## Crystals of space group Cmmm that contain phosphorus: formation energy and lattice parameter a

Below are 10 crystals of space group Cmmm that contain phosphorus. We calculated their formation energy and lattice parameter a with PBEsol, using the unnamed code. The mean atomic mass is not a calculated result. It follows from the formula.

```
crystal       formation energy (eV/atom)  mean atomic mass (u)  a (Å)
VPO4                             −2.1038                    24   6.16
TaPO4                            −2.0720                    46   6.48
NbPO4                            −2.1099                    31   6.51
SbPO4                            −1.3798                    36   6.80
BiPO4                            −1.3653                    51   6.88
VPF                              −1.1719                    34   6.91
GaIn3P4                          −0.0228                    67   7.62
Al4SbAs2P                        −0.1910                    51   7.67
Al2In2SbAs2P                     −0.0464                    73   7.93
In4SbAs2P                        −0.0263                    95   8.19
```

Compare the formation energy and lattice parameter a columns. Mostly, where the formation energy is higher, the lattice parameter a is larger too. Not all crystals follow it. GaIn3P4 has a higher formation energy than Al2In2SbAs2P, −0.0228 eV/atom versus −0.0464 eV/atom. Its lattice parameter a, however, is smaller: 7.62 Å versus 7.93 Å. Of the crystals listed, 3 contain arsenic. Their lattice parameter a averages 7.93 Å, against 6.77 Å for the others.